## Computed surface energy and band gap of selected films that contain oxygen

The table lists the surface energy and band gap of 11 films that contain oxygen, calculated with r2SCAN in the unnamed code.

```
crystal           crystal structure    film  surface energy (J/m²)  band gap (eV)
GaHO2(010)                     Pnma   5.9 Å                    1.2            3.6
Li3AlGa2O6(010)                  Cm   9.2 Å                    0.9            2.5
Ca2CuCl2O2(100)              I4/mmm   5.7 Å                    1.0            0.0
RbReO4(001)                  I4_1/a  16.2 Å                    0.2            4.7
SnO2(101)                    rutile   5.3 Å                    1.6            1.4
Pt3O4(111)                    Pm-3n   8.1 Å                    1.7            0.0
SrSnO3(001)                    Pnma   8.6 Å                    1.4            1.8
IrO2(101)                    rutile   5.2 Å                    1.9            0.0
RuO2(110)                    rutile  12.6 Å                    1.4            0.0
ThZrTiO6(010)                    Cm   7.8 Å                    1.0            3.7
Mg2ZnCdO4(11-20)               P3m1   5.0 Å                    1.2            2.1
```

There is a tendency for the band gap to be smaller in crystals whose surface energy is higher. This does not hold for SrSnO3(001) and Ca2CuCl2O2(100): SrSnO3(001) has the higher surface energy of the two, 1.4 J/m² compared with 1.0 J/m², while its band gap of 1.8 eV is larger than the 0.0 eV of Ca2CuCl2O2(100).